## Density of states near the Fermi level, lattice parameter a, density and Fermi velocity, computed for crystals of the CsCl type that contain ruthenium

This table lists density of states near the Fermi level, lattice parameter a, density and Fermi velocity for 8 crystals of the CsCl type that contain ruthenium, all calculated with r2SCAN in VASP.

```
crystal  DOS within 0.2 eV of the Fermi level (states/eV per atom)  a (Å)  density (g/cm³)  mean Fermi velocity (×10⁵ m/s)
AgRu                                                          1.52   3.13           11.329                             3.6
RuMo                                                          1.17   3.11           10.912                             4.9
PtRu                                                          1.35   3.09           16.629                             4.2
PdRu                                                          1.02   3.07           11.925                             5.1
MnRu                                                          0.51   3.00            9.627                             6.1
AlRu                                                          0.76   2.98            8.000                             5.8
CoRu                                                          0.76   2.98           10.089                             4.5
NiRu                                                          1.07   2.89           10.988                             4.6
```

Of all the crystals listed, MnRu comes out with the highest Fermi velocity, 6.1 ×10⁵ m/s, while AgRu has the lowest, 3.6 ×10⁵ m/s. Crystals with a higher Fermi velocity mostly have a lower density of states near the Fermi level. It doesn't hold for RuMo compared with CoRu. Its Fermi velocity is higher (4.9 ×10⁵ m/s against 4.5 ×10⁵ m/s), yet its density of states near the Fermi level, at 1.17 states/eV per atom, is higher than that of CoRu, at 0.76 states/eV per atom. Look at NiRu 4.6 ×10⁵ m/s, PdRu 5.1 ×10⁵ m/s, PtRu 4.2 ×10⁵ m/s. One element moves down the group, and Fermi velocity doesn't move in a single direction.